Crystals that contain vanadium: mean nearest-neighbour distance, formation energy and density of states near the Fermi level

Below are 12 crystals that contain vanadium with their mean nearest-neighbour distance, formation energy and density of states near the Fermi level. All values are calculated: BLYP, run in VASP.

| crystal | mean nearest-neighbour distance (Å) | formation energy (eV/atom) | DOS within 0.2 eV of the Fermi level (states/eV per atom) |
|---|---|---|---|
| Zr3VC4 (Cmmm) | 2.281 | −0.78 | 0.393 |
| V3Ir (Pm-3n) | 2.494 | −0.51 | 0.709 |
| V4N (Pm-3m) | 2.152 | −0.42 | 1.396 |
| V3Pt (Pm-3n) | 2.510 | −0.42 | 1.595 |
| V3Si (Pm-3n) | 2.450 | −0.31 | 1.665 |
| VRu (CsCl type) | 2.638 | −0.22 | 1.930 |
| VRh (CsCl type) | 2.677 | −0.21 | 1.621 |
| V3Co (Pm-3n) | 2.420 | −0.19 | 0.899 |
| V2CrFe (Heusler) | 2.525 | −0.16 | 0.644 |
| V2FeMo (Heusler) | 2.603 | −0.13 | 0.737 |
| V2FeW (Heusler) | 2.613 | −0.08 | 0.696 |
| VMo7 (P4/mmm) | 2.752 | −0.06 | 0.634 |

Of all entries, VMo7 has the highest formation energy (−0.06 eV/atom) and Zr3VC4 the lowest (−0.78 eV/atom). A larger mean nearest-neighbour distance tends to go with a higher formation energy, though not in every case. One exception: V3Pt has a larger mean nearest-neighbour distance than V3Co, 2.510 Å against 2.420 Å, but its formation energy is lower, −0.42 eV/atom against −0.19 eV/atom.